## Computed elastic constant C44, formation energy, Poisson's ratio and transverse speed of sound of crystals that contain vanadium

Here you find 11 crystals that contain vanadium. For each of them, the elastic constant C44, formation energy, Poisson's ratio and transverse speed of sound were calculated with PBE in VASP 6.6.1, and the table shows the results.

```
crystal	C44 (GPa)	formation energy (eV/atom)	Poisson's ratio	transverse speed of sound (km/s)
ZrVC2 (P4/mmm)	157	-0.50	0.214	5.2
V4CN3 (Pm-3m)	152	-0.88	0.269	5.3
VCoSi (half-Heusler)	112	-0.56	0.269	4.3
VH2 (fluorite)	96	-0.21	0.276	4.4
ZrVN2 (P-6m2)	105	-1.22	0.287	4.4
V2Pb2O7 (Fd-3m)	76	-1.80	0.294	3.1
ScV2BrN2 (P-6m2)	32	-0.91	0.303	3.5
V2Mo (cubic Laves)	75	0.01	0.338	3.2
TiVC (R3m)	19	-0.56	0.380	3.0
V3S2 (R32)	50	-0.48	0.383	2.7
VRuSi (half-Heusler)	45	-0.25	0.407	2.4
```

The elastic constant C44 ranges from 19 GPa for TiVC to 157 GPa for ZrVC2. As a tendency, a crystal with a higher elastic constant C44 has a lower Poisson's ratio. Not every pair fits. Take V3S2 (elastic constant C44 50 GPa, Poisson's ratio 0.383) and ScV2BrN2 (elastic constant C44 32 GPa, Poisson's ratio 0.303): V3S2 has the higher elastic constant C44, yet its Poisson's ratio is higher.